Minimum direct gaps calculated for crystals of space group R-3

For 10 crystals of space group R-3, the minimum direct gaps were calculated with PBE using ABINIT 10.8.3 and are given below. The crystal structures were relaxed beforehand with PBEsol. Mean atomic masses are obtained from the chemical formula, not from the calculations.

| crystal | minimum direct gap (eV) | mean atomic mass (u) |
|---|---|---|
| Na2MoSiO6 | 1.6 | 27 |
| Na2MoSnO6 | 2.5 | 36 |
| ZnSiO3 | 4.2 | 28 |
| MgZrB2O6 | 4.4 | 23 |
| ScAl3O6 | 5.3 | 22 |
| Al3GaO6 | 4.8 | 25 |
| AlGaO3 | 4.2 | 29 |
| ZnSnBr6 | 0.9 | 83 |
| YAl3O6 | 5.1 | 27 |
| TiZnBr6 | 1.3 | 74 |

In general, the minimum direct gap is smaller where the mean atomic mass is higher. AlGaO3 does not follow this tendency: its mean atomic mass is higher than that of Na2MoSiO6 (29 u compared with 27 u), yet its minimum direct gap is larger (4.2 eV compared with 1.6 eV). Of the crystals listed, ScAl3O6 has the largest minimum direct gap (5.3 eV) and ZnSnBr6 the smallest (0.9 eV).